**Calculated effective electron mass and minimum direct gap for crystals that contain oxygen**

The values in the following table are the effective electron mass and minimum direct gap of 20 crystals that contain oxygen. I obtained them from mBJ calculations carried out in VASP 6.6.1. The structures used here had been relaxed beforehand with PBE, not with the method of the calculations themselves.

\begin{tabular}{lrrr}
\hline
crystal & structure & electron mass (mₑ) & minimum direct gap (eV) \\
\hline
CuBiO2 & P3m1 & 3.76 & 1.1 \\
KLi6BiO6 & R-3m & 0.68 & 2.7 \\
MgCdPb2O4 & Pm & 0.65 & 3.0 \\
Na2TaNbO6 & P4/m & 0.60 & 3.2 \\
ZnSn2PbO6 & Cm & 0.52 & 3.3 \\
ZnSnO3 & Ibam & 0.44 & 3.3 \\
NaLaSn2O6 & I-42m & 0.38 & 3.3 \\
SrTiO3 & P4mm & 0.83 & 3.4 \\
Sn2CO6 & C222 & 0.52 & 3.5 \\
ScIn3O6 & R3 & 0.37 & 3.9 \\
Na2SO & P31m & 0.70 & 3.9 \\
Zr2HfSiO8 & Cmm2 & 1.23 & 4.0 \\
KLiTa2O6 & R3 & 0.80 & 4.0 \\
Li2ZnO2 & P2\_1/c & 0.60 & 4.0 \\
BaSrZr2O6 & Amm2 & 0.64 & 4.6 \\
HfSiN2O & Cm & 1.64 & 4.6 \\
RbCd2BO3F2 & R32 & 0.77 & 6.1 \\
LuAl3O6 & R3 & 0.42 & 6.7 \\
SiCO4 & F-43m & 0.64 & 7.6 \\
SiO2 & P3\_121 & 0.57 & 8.5 \\
\hline
\end{tabular}

Sorting the crystals by effective electron mass brings no clear order into their minimum direct gap. Some of these crystals exist only on paper, and calculations like these do not show whether all of them can be made.